This table lists the formation energy, mean nearest-neighbour distance and maximum atomic spin moment of 7 crystals of three elements. All values were calculated with PBE in VASP.

```
crystal         formation energy (eV/atom)  mean nearest-neighbour distance (Å)  max. spin moment of an atom (μB)
GdGa3O6 (Cm)                        -2.177                                 1.92                              6.76
MnCd3S4 (Amm2)                      -0.611                                 2.49                              4.29
CrFeO3 (R32)                        -1.611                                 1.95                              3.66
MnPtS2 (P-3m1)                      -0.207                                 2.50                              3.50
CoPdF4 (Cmmm)                       -1.401                                 2.04                              2.58
Cd2Co2N (Cmmm)                       0.369                                 2.16                              0.71
LiNiO2 (Imma)                       -1.254                                 1.96                              0.40
```

In this set, Cd2Co2N has the highest formation energy: 0.369 eV/atom. GdGa3O6 lies at the other end, with -2.177 eV/atom. There is a trend here. As the formation energy goes up, the mean nearest-neighbour distance tends to go up too. Expect some exceptions. The trend does not hold for every pair. Compare Cd2Co2N with MnCd3S4. The formation energy of Cd2Co2N is 0.369 eV/atom, that of MnCd3S4 is -0.611 eV/atom. But the mean nearest-neighbour distance of Cd2Co2N is smaller, at 2.16 Å against 2.49 Å. Look at the 3 crystals that contain oxygen. On average their formation energy is -1.681 eV/atom. For all the others it is -0.463 eV/atom.